The surface energy, band gap, electron affinity and ionisation energy given here for 12 films with (10-10) faces are calculated values (r2SCAN, GPAW).

| crystal | crystal structure | film | surface energy (J/m²) | band gap (eV) | electron affinity (eV) | ionisation energy (eV) |
|---|---|---|---|---|---|---|
| InN(10-10) | wurtzite | 6.2 Å | 1.3 | 0.762 | 4.504 | 5.3 |
| InAs(10-10) | wurtzite | 7.4 Å | 0.5 | 1.114 | 4.028 | 5.1 |
| MgO(10-10) | wurtzite | 5.7 Å | 1.5 | 3.590 | 2.208 | 5.8 |
| ZnPbSeS(10-10) | P6_3mc | 10.2 Å | 0.2 | 1.419 | 4.022 | 5.4 |
| KAlMo2O8(10-10) | P-3m1 | 4.9 Å | 2.2 | 0.530 | 5.967 | 6.5 |
| Mg4PBr5(10-10) | P-62m | 6.8 Å | 0.1 | 3.164 | 2.789 | 6.0 |
| ZnSe(10-10) | P6_3mc | 6.9 Å | 0.5 | 2.092 | 3.790 | 5.9 |
| KSnAs(10-10) | P6_3mc | 3.6 Å | 0.4 | 0.697 | 3.671 | 4.4 |
| AlAs(10-10) | wurtzite | 7.0 Å | 0.7 | 1.950 | 3.713 | 5.7 |
| AlP(10-10) | wurtzite | 13.4 Å | 0.9 | 2.094 | 3.815 | 5.9 |
| CsCdBr3(10-10) | P6_3/mmc | 13.2 Å | 0.1 | 3.727 | 2.351 | 6.1 |
| BeS(10-10) | wurtzite | 17.7 Å | 0.6 | 3.988 | 2.645 | 6.6 |

The largest electron affinity in the table is found for KAlMo2O8(10-10), with 5.967 eV. The smallest electron affinity is that of MgO(10-10), with 2.208 eV. A larger band gap is mostly accompanied by a smaller electron affinity in this table. One deviation concerns ZnPbSeS(10-10) and KSnAs(10-10): with 1.419 eV against 0.697 eV, ZnPbSeS(10-10) has the larger band gap, yet its electron affinity, 4.022 eV, is larger than the 3.671 eV of KSnAs(10-10). For the 3 crystals that contain aluminium, the mean electron affinity is 4.498 eV. For the remaining crystals it is 3.334 eV.